# Computed values for point defects in crystals that contain gallium: maximum atomic spin moment, change in volume per atom and distance to the site's neighbours

The table below covers 17 point defects in crystals that contain gallium. For each one it gives the maximum atomic spin moment, change in volume per atom and distance to the site's neighbours as I computed them with r2SCAN in the unnamed code.

| crystal | crystal structure | defect | max. spin moment of an atom (μB) | change in volume (%) | mean distance to neighbours (Å) |
|---|---|---|---|---|---|
| GaAlN2 | P3m1 | Fe-doped, cell of 32 atoms | 3.6 | 0.24 | 1.96 |
| MnGaGe | P4/nmm | Si-doped, cell of 24 atoms | 3.3 | −1.87 | 2.68 |
| MnGaCo2 | Heusler | Ti-doped, cell of 32 atoms | 3.0 | 0.85 | 2.47 |
| GaFeCo2 | Heusler | Ni-doped, cell of 32 atoms | 3.0 | 0.33 | 2.48 |
| MnGa4 | Im-3m | Cu-doped, cell of 30 atoms | 1.9 | −0.64 | 2.48 |
| Ga2O3 | C2/m | Cu-doped, cell of 30 atoms | 1.0 | 0.07 | 1.87 |
| AlGaO3 | R32 | Ce-doped, cell of 40 atoms | 0.9 | 4.76 | 2.33 |
| GaN | wurtzite | 5.56% Au | 0.5 | 1.96 | 2.17 |
| GaCuW2O8 | P2 | 6.25% N | 0.5 | 0.13 | 1.92 |
| Ga2Te3 | I4_1md | As-doped, cell of 30 atoms | 0.4 | −0.51 | 2.45 |
| GaP | zinc blende | Zr-doped, cell of 32 atoms | 0.4 | 2.01 | 2.52 |
| Ga3InCu4O8 | P2/m | 12.5% Pd | 0.3 | 0.62 | 2.00 |
| LaGaO3 | R-3c | Pb-doped, cell of 40 atoms | 0.2 | 4.66 | 2.24 |
| YGaO3 | Pnma | Cd-doped, cell of 40 atoms | 0.2 | 2.78 | 2.17 |
| AlGa2InO6 | R3 | Hg-doped, cell of 40 atoms | 0.2 | 3.08 | 2.23 |
| Sc2AlGaO6 | R3 | Sn-doped, cell of 40 atoms | 0.2 | 2.31 | 2.19 |
| ScGaCu2O4 | P-3m1 | Hg-doped, cell of 32 atoms | 0.1 | 4.55 | 2.28 |

I can't see any clear relation between the distance to the site's neighbours and the maximum atomic spin moment in this table. I get a mean distance to the site's neighbours of 2.54 Å for the 3 crystals that contain manganese and 2.20 Å for all others.